The table below listed the ionisation energy and band gap of 11 films with (010) faces, all calculated with PBE0@PBE in GPAW 26.7.0. We took the crystal structures as previously relaxed with PBEsol.

```
crystal          crystal structure    film  ionisation energy (eV)  band gap (eV)
ZrO2(010)                     Pnma   5.1 Å                    7.31          5.990
OsSbSe(010)                 P2_1/c  12.6 Å                    5.34          0.971
MgZn3O4(010)                    Cm   4.9 Å                    7.68          4.411
Al4AsP3(010)                    Cm   3.9 Å                    6.76          3.584
Al2GaIn3N6(010)                 Cm  14.9 Å                    6.35          2.423
Hf3SiO8(010)                  Cmmm   9.9 Å                    8.74          4.776
YNbO4(010)                    P2/c  10.8 Å                    8.65          5.929
ZrHfO4(010)                 P2_1/m   3.6 Å                    7.65          6.181
Ga3InP4(010)                    Cm   3.9 Å                    6.31          3.218
GaIn2As2P(010)                  Cm   4.2 Å                    5.97          2.966
AlHO2(010)                    Pnma   5.7 Å                    8.97          6.948
```

The largest band gap in the table belonged to AlHO2(010), at 6.948 eV, while OsSbSe(010) had the smallest band gap, at 0.971 eV. On the whole, the ionisation energy was higher where the band gap was larger. One exception was ZrHfO4(010). Its band gap of 6.181 eV was larger than the 4.776 eV of Hf3SiO8(010), but its ionisation energy of 7.65 eV was lower than the 8.74 eV of Hf3SiO8(010). Averaged over the 6 crystals that contain oxygen, the band gap was 5.706 eV. The remaining crystals averaged 2.632 eV.